Computed volume per atom, formation energy and density of states near the Fermi level for crystals that contain tellurium

Here are the calculated volume per atom, formation energy and density of states near the Fermi level of 10 crystals that contain tellurium. Method: PBE, run in GPAW 26.7.0. The mean atomic mass is not a calculated result. It follows from the formula.

```
crystal               structure  volume per atom (Å³)  formation energy (eV/atom)  DOS within 0.2 eV of the Fermi level (states/eV per atom)  mean atomic mass (u)
Na6SiTe                   P-6m2                  29.3                       -0.27                                                      0.228                    37
YFeTe3         cubic perovskite                  27.5                       -0.13                                                      1.370                   106
PdPtTe2                   P-3m1                  22.1                       -0.29                                                      0.532                   139
Zn4SnTe4Se                 P4mm                  28.6                       -0.03                                                      0.333                    97
Zn4CdTe4Se                 P4mm                  31.3                        0.00                                                      0.351                    96
CaMn3Te4                  P-3m1                  25.4                       -0.40                                                      0.517                    89
PbTe                    WC type                  35.8                       -0.28                                                      0.255                   167
Ag2Bi2Te3S3                  Cm                  30.9                       -0.03                                                      0.269                   111
Cu2As2TeSe2S3                Cm                  25.9                       -0.01                                                      0.302                    66
GaHgTeSe                 P4/mmm                  25.4                       -0.16                                                      0.407                   119
```

PbTe has the largest volume per atom, at 35.8 Å³. PdPtTe2 has the smallest volume per atom, at 22.1 Å³. A larger volume per atom tends to go with a lower density of states near the Fermi level. YFeTe3 is an exception. Its volume per atom is larger than that of GaHgTeSe (27.5 Å³ against 25.4 Å³), but its density of states near the Fermi level is higher (1.370 states/eV per atom against 0.407 states/eV per atom).

With PBE, volumes tend to be slightly too large. The densities are then slightly too low.